Calculated minimum direct gap and electron affinity for films that contain germanium

I ran HSE06 calculations in VASP on 10 films that contain germanium to get their minimum direct gap and electron affinity. The table gives the results. The geometries come from an earlier relaxation with PBE.

```
crystal          crystal structure              film  minimum direct gap (eV)  electron affinity (eV)
Si5Ge(010)                    Imm2  11.7 Å, H-capped                     1.62                     3.4
ZnGeP2(110)                  I-42d             3.9 Å                     2.07                     4.1
SiGe5(11-20)                  P3m1   6.0 Å, H-capped                     2.17                     3.1
Si3GeSn2(11-20)               P3m1   4.2 Å, H-capped                     2.69                     2.8
SiGeN2O(010)                    Cm             6.0 Å                     3.18                     4.3
Ge2Sb2Te5(010)                  Cm             6.1 Å                     0.99                     3.8
Si3Ge(010)                  P2_1/m   7.8 Å, H-capped                     2.69                     2.9
GeO2(0001)                  P3_221             9.6 Å                     5.16                     4.5
SiGeSn(010)                     Cm   6.3 Å, H-capped                     2.12                     3.1
Ge2SnTe3(010)                   Cm             8.6 Å                     1.29                     3.9
```

The electron affinity ranges from 2.8 eV for Si3GeSn2(11-20) to 4.5 eV for GeO2(0001). The minimum direct gap and the electron affinity appear unrelated here. Mean electron affinity: 3.3 eV over the 6 crystals that contain silicon, 4.1 eV over the rest.